For 9 films that contain oxygen, surface energy and mean nearest-neighbour distance were computed at the SevenNet-0 level with SevenNet, as listed below.

```
crystal	crystal structure	film	surface energy (J/m²)	mean nearest-neighbour distance (Å)
CaSO4(100)	Cmcm	10.5 Å	0.2	1.64
SiO2(010)	Cc	4.4 Å	0.5	1.64
TiO2(010)	Pbca	13.9 Å	0.8	1.88
RhIrO4(010)	Cmmm	9.7 Å	0.9	1.96
LaLuO3(11-20)	P3m1	7.5 Å	0.9	2.18
Li2SiO3(110)	Cmc2_1	9.3 Å	0.9	1.71
LiTaO3(11-20)	R3c	5.2 Å	0.9	1.88
ZrO2(100)	P4_2/nmc	9.0 Å	1.2	2.09
HfO2(001)	Pbca	15.1 Å	1.5	2.06
```

As a rule, the entries with higher surface energies also show larger mean nearest-neighbour distances. HfO2(001) and LaLuO3(11-20) go against this: HfO2(001) has the higher surface energy (1.5 J/m² against 0.9 J/m²), yet its mean nearest-neighbour distance is smaller, 2.06 Å against 2.18 Å. The surface energy ranges from 0.2 J/m² for CaSO4(100) to 1.5 J/m² for HfO2(001).